# Crystals with the spinel structure compared by lattice parameter a, maximum zone-centre phonon frequency without LO shift and elastic constant C12

Using UPET at the PET-OMAD-S level, we have calculated the lattice parameter a, maximum zone-centre phonon frequency without LO shift and elastic constant C12 of 9 crystals with the spinel structure, and the table below sets them side by side.

| crystal | a (Å) | max. phonon at Γ, no LO shift (cm⁻¹) | C12 (GPa) |
|---|---|---|---|
| Li2MoO4 | 8.393 | 896.97 | 60.53 |
| Rb2MoO4 | 10.266 | 874.51 | 16.82 |
| CaCo2Se4 | 10.500 | 281.18 | 68.03 |
| ZnAl2Se4 | 10.552 | 374.35 | 58.29 |
| Lu2ZnS4 | 10.682 | 349.38 | 60.49 |
| Zr2CuSe4 | 10.784 | 255.73 | 68.27 |
| Al2CdSe4 | 10.814 | 367.52 | 58.29 |
| HgAl2Se4 | 10.839 | 378.61 | 60.26 |
| CaY2Se4 | 11.854 | 229.66 | 45.70 |

Of the crystals in the table, Zr2CuSe4 has the highest elastic constant C12, 68.27 GPa, and Rb2MoO4 the lowest, 16.82 GPa. For these crystals, knowing the maximum zone-centre phonon frequency without LO shift tells us little about the elastic constant C12, since the two are not clearly related here. For the 6 crystals that contain selenium, the mean elastic constant C12 is 59.81 GPa, and for all the others it is 45.95 GPa.